Films with (100) faces: density of states near the Fermi level and work function

Calculations with HSE06, performed in the unnamed code, provide the density of states near the Fermi level and work function of 9 films with (100) faces, which are shown in the table. All structures had first been relaxed using PBEsol, and these calculations start from the relaxed geometries.

| crystal | film | DOS within 0.2 eV of the Fermi level (states/eV per atom) | work function (eV) |
|---|---|---|---|
| Ta5NbV(100) | 10 Å, V at the surface | 0.92 | 4.2 |
| LaMg2Zn2(100) | 9 Å, La at the surface | 0.62 | 3.3 |
| LaCeMg4Zn4(100) | 9 Å, Ce at the surface | 0.58 | 3.4 |
| LaYMg4Zn4(100) | 9 Å, Y at the surface | 0.56 | 3.5 |
| LaMg4ScZn4(100) | 9 Å, Sc at the surface | 0.53 | 3.5 |
| Fe2Ru5B14(100) | 10 Å, Fe at the surface | 0.23 | 5.0 |
| Co2Ru5B14(100) | 10 Å, Co at the surface | 0.20 | 5.1 |
| Ir2Ru5B14(100) | 10 Å, Ir at the surface | 0.18 | 5.3 |
| RuB2(100) | 10 Å, Ru at the surface | 0.18 | 5.0 |

The mean density of states near the Fermi level is 0.20 states/eV per atom among the 4 crystals that contain boron and 0.64 states/eV per atom among those that do not. In general, the work function is smaller where the density of states near the Fermi level is higher, with some exceptions. The comparison of Ta5NbV(100) with LaCeMg4Zn4(100) runs against this pattern. Although Ta5NbV(100) has a higher density of states near the Fermi level (0.92 states/eV per atom versus 0.58 states/eV per atom), its work function of 4.2 eV is larger than that of LaCeMg4Zn4(100) (3.4 eV).